Mean nearest-neighbour distance and density of crystals of space group Pm that contain sulfur

For 6 crystals of space group Pm that contain sulfur, the mean nearest-neighbour distance and density were calculated with WC, using SIESTA 5.4.2. The values are given in the table below. Unlike the other columns, the mean atomic mass was not calculated but derived from the formula.

| crystal | mean atomic mass (u) | mean nearest-neighbour distance (Å) | density (g/cm³) |
|---|---|---|---|
| Ta2W2Te6SeS | 133.9 | 2.696 | 9.214 |
| ZnCd2HgS4 | 77.4 | 2.422 | 5.533 |
| Cd4TeSeS2 | 90.0 | 2.578 | 5.361 |
| ZnCd3Te2S2 | 90.2 | 2.521 | 5.306 |
| Ge2TeS | 76.2 | 2.605 | 5.141 |
| BaPbC2S2N2Cl2 | 53.2 | 1.976 | 4.135 |

In this set, the density is highest for Ta2W2Te6SeS and lowest for BaPbC2S2N2Cl2, with values of 9.214 g/cm³ and 4.135 g/cm³. As a rule, the crystals with the higher mean atomic mass are also those with the higher density. An exception is found in ZnCd3Te2S2 and ZnCd2HgS4: ZnCd3Te2S2 has the higher mean atomic mass of the two (90.2 u against 77.4 u), yet its density is lower than that of ZnCd2HgS4 (5.306 g/cm³ against 5.533 g/cm³). Of the two crystals, ZnCd3Te2S2 has the heavier atoms and is nevertheless the less dense. The cause is the volume per atom, 28.2 Å³ for ZnCd3Te2S2 and 23.2 Å³ for ZnCd2HgS4, which enters the density directly as the denominator of mass over volume per atom.